Here we collect the maximum gap near the Fermi level, distance to the site's neighbours and change in volume per atom of 10 point defects in crystals that contain scandium. Every value was calculated with r2SCAN, using VASP.

| crystal | crystal structure | defect | max. gap near the Fermi level (eV) | mean distance to neighbours (Å) | change in volume (%) |
|---|---|---|---|---|---|
| Sc2AlN3 | I4/mmm | 6.67% Se | 0.93 | 2.497 | 8.7 |
| YScAl2N4 | P2/m | Mg-doped, cell of 32 atoms | 1.32 | 2.279 | -0.7 |
| Sc3InN4 | P2/c | Al-doped, cell of 32 atoms | 1.30 | 2.194 | -2.1 |
| ScInN2 | P2/m | 8.33% Se | 1.59 | 2.546 | 6.3 |
| Sc5In2N7 | C2/m | Mg-doped, cell of 28 atoms | 1.36 | 2.276 | -0.5 |
| Sc5GaN6 | P-3m1 | Ti-doped, cell of 48 atoms | 0.50 | 2.167 | -1.0 |
| Sc2InN3 | C2/m | 8.33% C | 0.65 | 2.314 | 1.0 |
| ScAl3O6 | R3 | Lu-doped, cell of 40 atoms | 5.59 | 2.205 | 0.9 |
| Sc2AlGaO6 | Cm | 25% Mg | 2.86 | 1.961 | -1.2 |
| ScTaO4 | Pc | 6.25% N | 1.75 | 2.210 | 0.4 |

A larger change in volume per atom mostly goes with a larger distance to the site's neighbours here, although the trend is not strict. Not every crystal fits, though. Lu-doped ScAl3O6 has a larger change in volume per atom than Mg-doped YScAl2N4 (0.9 % against -0.7 %), yet a smaller distance to the site's neighbours (2.205 Å against 2.279 Å). Of all the crystals in the table, Sc2AlN3 with 6.67% Se has the largest change in volume per atom at 8.7 %, while Al-doped Sc3InN4 has the smallest change in volume per atom at -2.1 %.